A comparison of maximum gap near the Fermi level and maximum atomic spin moment across point defects in crystals that contain silicon

The maximum gap near the Fermi level and maximum atomic spin moment shown below were computed for 15 point defects in crystals that contain silicon using HSE06@PBE in GPAW 26.7.0. The crystal structures entering these calculations had been relaxed with PBE in a prior step.

```
crystal    crystal structure                               defect  max. gap near the Fermi level (eV)  max. spin moment of an atom (μB)
SiSnC2                  P3m1                             16.7% Bi                                0.92                             0.239
SiS2                   I-42d                               25% As                                1.23                             0.292
ZrSi2N4                   Pm                              6.25% O                                1.69                             0.221
Li4SiGeS6                 Cm           Mg-doped, cell of 36 atoms                                1.98                             0.154
SiGeO4                  P2_1         Si vacancy, cell of 23 atoms                                2.05                             0.572
LiSi2N3               Cmc2_1           Sb-doped, cell of 36 atoms                                2.25                             0.151
Zn2SiO4                I-42d           Ag-doped, cell of 28 atoms                                2.28                             0.393
Si3N4                  I-43d            C-doped, cell of 28 atoms                                2.38                             0.222
Si2N2O                Cmc2_1           As-doped, cell of 30 atoms                                2.88                             0.304
SnSiO4                C222_1         Si vacancy, cell of 23 atoms                                2.90                             0.640
HfSiO4              I4_1/amd           Sb-doped, cell of 48 atoms                                3.21                             0.182
SiO2                P4_12_12                               25% Sb                                3.35                             0.183
Si3GeO8                  P-4            B-doped, cell of 24 atoms                                4.48                             0.270
LiSiNO                Pca2_1  Li-on-Si antisite, cell of 32 atoms                                4.86                             0.376
MgSiO3                   R32         Mg vacancy, cell of 39 atoms                                5.19                             0.221
```

For these crystals, the maximum gap near the Fermi level and the maximum atomic spin moment appear to vary independently of one another.